A table of mean nearest-neighbour distance, formation energy and effective electron mass for crystals of space group C2

The table below lists the mean nearest-neighbour distance, formation energy and effective electron mass of 13 crystals of space group C2, and every value in it was calculated with r2SCAN in VASP.

```
crystal	mean nearest-neighbour distance (Å)	formation energy (eV/atom)	electron mass (mₑ)
HfSi2GeO8	1.656	-2.83	0.6
Ta2AsPO10	1.697	-2.53	0.9
Li7Mn4RhO12	1.962	-2.13	2.4
WSnO5	1.902	-2.03	1.3
Cs2GePbO4	2.163	-1.64	1.2
GeSnO4	1.786	-1.59	0.5
YSc4Al4GaN10	2.097	-1.58	0.5
Zr3HfSe7S	2.607	-1.47	0.2
Al3GaCd2S8	2.299	-1.09	0.3
MgAlInTe2S2	2.429	-0.92	0.3
MgZn5Al4N8	1.914	-0.75	0.3
ZnCdCu4Sn2S8	2.333	-0.55	0.1
Sn4TeSeS6	2.453	-0.38	0.4
```

In most cases, the crystal with the larger effective electron mass of a pair is also the one whose formation energy is lower, so one property tends to fall as the other rises. The comparison of Sn4TeSeS6 with Zr3HfSe7S goes against the trend. Although Sn4TeSeS6 has the larger effective electron mass of the two, 0.4 mₑ rather than 0.2 mₑ, its formation energy is higher: −0.38 eV/atom against −1.47 eV/atom. Another case worth looking at is WSnO5, whose effective electron mass of 1.3 mₑ is larger than the 0.6 mₑ of HfSi2GeO8, while its formation energy of −2.03 eV/atom is nevertheless higher than the −2.83 eV/atom we find for HfSi2GeO8. It can also help to split the table into groups. The 6 crystals that contain oxygen have a mean formation energy of −2.12 eV/atom, while the rest have a mean of −0.96 eV/atom. Of all the crystals listed, Sn4TeSeS6 has the highest formation energy (−0.38 eV/atom) and HfSi2GeO8 the lowest (−2.83 eV/atom).